Bulk modulus and band gap of crystals that contain selenium

Below are the calculated bulk modulus and band gap of 11 crystals that contain selenium. The calculations used vdW-DF-C09 as implemented in SIESTA 5.4.2.

| crystal | bulk modulus (GPa) | band gap (eV) |
|---|---|---|
| NbSe2 (P6_3/mmc) | 49 | 0.00 |
| CdSe (zinc blende) | 53 | 0.59 |
| Cs2HgSe (Heusler) | 25 | 1.84 |
| CaSn3Se2S2 (P4/mmm) | 59 | 0.00 |
| HfSeS (P-3m1) | 42 | 0.26 |
| CsKCdSe2 (P-4m2) | 27 | 0.79 |
| CaSn3Se4 (Pm-3m) | 55 | 0.00 |
| HgSe (zinc blende) | 53 | 0.00 |
| PtSeS (P-3m1) | 61 | 0.00 |
| MgSe (zinc blende) | 47 | 2.66 |
| K2Se (antifluorite) | 19 | 2.21 |

As a rule, though not without exceptions, the bulk modulus is lower for crystals whose band gap is larger. A departure from this pattern is seen for MgSe and Cs2HgSe. Their band gaps are 2.66 eV and 1.84 eV, so MgSe has the larger band gap, but the bulk moduli are 47 GPa and 25 GPa, so the bulk modulus of MgSe is higher.